For 6 crystals of two elements I computed the density and density of states near the Fermi level with r2SCAN-L in VASP. The table gives the results. The mean atomic mass requires no calculation beyond the formula itself.

| crystal | density (g/cm³) | mean atomic mass (u) | DOS within 0.2 eV of the Fermi level (states/eV per atom) |
|---|---|---|---|
| CdO (CsCl type) | 8.62 | 64 | 0.4 |
| V7Ru (Im-3m) | 7.13 | 57 | 1.4 |
| TaAl5 (R32) | 5.52 | 53 | 0.2 |
| V7Pt (Im-3m) | 8.49 | 69 | 1.0 |
| NbGe (P2_13) | 8.05 | 83 | 0.4 |
| Al5Ag (C2/m) | 4.15 | 40 | 0.4 |

The density ranges from 4.15 g/cm³ for Al5Ag to 8.62 g/cm³ for CdO. As a tendency, I see a higher density in the crystals whose mean atomic mass is higher. One exception is NbGe: its mean atomic mass is higher than that of CdO (83 u against 64 u), yet its density is lower (8.05 g/cm³ against 8.62 g/cm³). The lower density of NbGe comes from the room its atoms occupy. Its volume per atom is 17.077 Å³, compared with 12.371 Å³ for CdO, and this outweighs its heavier atoms.